### Minimum direct gaps of crystals that contain zirconium

The minimum direct gaps shown for these 10 crystals that contain zirconium are calculated values, obtained with GLLB-SC in GPAW. Before these calculations, the crystal structures were relaxed with r2SCAN. Unlike the other columns, the mean atomic mass comes straight from the formula rather than from the calculations.

\begin{tabular}{lrr}
\hline
crystal & mean atomic mass (u) & minimum direct gap (eV) \\
\hline
ZrSi2N4 (P2\_1/m) & 29.1 & 3.743 \\
ZrSn2PbO6 (Fm-3m) & 63.2 & 3.395 \\
ZrHf2SnO8 (I-42m) & 57.9 & 6.630 \\
PbZrO3 (P4mm) & 69.3 & 4.641 \\
SrZrO3 (cubic perovskite) & 45.4 & 6.662 \\
Zr3HfO8 (Cmmm) & 48.3 & 6.686 \\
Ba2ZrO4 (I4/mmm) & 61.4 & 6.064 \\
ZrSi3O8 (P3) & 25.3 & 8.941 \\
ZrCoSb (half-Heusler) & 90.6 & 2.351 \\
ZrIn2PbO6 (R32) & 62.4 & 3.939 \\
\hline
\end{tabular}

Crystals with a higher mean atomic mass tend to have a smaller minimum direct gap. ZrHf2SnO8 and ZrSi2N4 do not fit the pattern. The mean atomic mass of ZrHf2SnO8, 57.9 u, is higher than that of ZrSi2N4, 29.1 u, but its minimum direct gap is larger: 6.630 eV versus 3.743 eV.